## Crystals of space group Cmmm: density of states near the Fermi level, volume per atom and density

For 10 crystals of space group Cmmm I ran PBEsol calculations in SIESTA. The table gives the resulting density of states near the Fermi level, volume per atom and density.

| crystal | DOS within 0.2 eV of the Fermi level (states/eV per atom) | volume per atom (Å³) | density (g/cm³) |
|---|---|---|---|
| TaAlS4 | 0.17 | 19.332 | 4.8 |
| NaSrTa2O6 | 0.17 | 12.530 | 7.5 |
| ZrSnSe4 | 0.24 | 27.030 | 5.4 |
| InAg | 0.30 | 20.499 | 9.0 |
| Zr3NbN4 | 0.37 | 11.506 | 7.6 |
| TaGa | 0.38 | 16.205 | 12.8 |
| Cr2AlB2 | 0.46 | 9.286 | 5.5 |
| Ti4Si3Ge | 0.57 | 14.613 | 4.9 |
| TiRuS4 | 0.62 | 18.175 | 4.2 |
| Ta2CuRu | 0.72 | 15.082 | 14.5 |

The density does not track the volume per atom here, as far as I can see. Density follows from two numbers: the mean atomic mass and the volume per atom. Taking u over Å³ and multiplying by 1.6605 yields g/cm³. Ta2CuRu has the highest density in the table, 14.5 g/cm³. TiRuS4 has the lowest, 4.2 g/cm³. Mean density: 9.9 g/cm³ for the 4 crystals that contain tantalum, 6.1 g/cm³ for the rest.